# Elastic constant C12, elastic constant C44, elastic constant C11 and Fermi velocity of crystals that contain germanium

For this part of the report, 9 crystals that contain germanium were calculated with LDA in CP2K 2026.2, and their elastic constant C12, elastic constant C44, elastic constant C11 and Fermi velocity are given in the table.

```
crystal     structure  C12 (GPa)  C44 (GPa)  C11 (GPa)  mean Fermi velocity (×10⁵ m/s)
GeSn        rock salt      26.59       10.2      147.6                            13.8
Zn2Ge    antifluorite      72.55       18.2       89.1                            10.7
Si3Ge            R-3m      49.86       57.5      183.5                             8.2
NiGe2        fluorite     105.93       36.5      173.0                             8.1
ZnGeTe2          R-3m      42.46       33.5       98.7                             8.0
GaGe      zinc blende      61.86        3.3       60.4                             7.9
GeC         rock salt     142.57      151.8      302.0                             6.8
CoGe2        fluorite     117.29       42.0      198.5                             6.2
Si2GeC          P-4m2     117.55      104.6      163.0                             5.0
```

When the crystals were compared, those with a higher elastic constant C12 mostly had a lower Fermi velocity. This did not hold for Zn2Ge and ZnGeTe2. The elastic constant C12 of Zn2Ge was higher, 72.55 GPa against 42.46 GPa, yet its Fermi velocity was higher, 10.7 ×10⁵ m/s against 8.0 ×10⁵ m/s. GeSn had the highest Fermi velocity of all the crystals, 13.8 ×10⁵ m/s, whereas the Fermi velocity of Si2GeC was the lowest, 5.0 ×10⁵ m/s.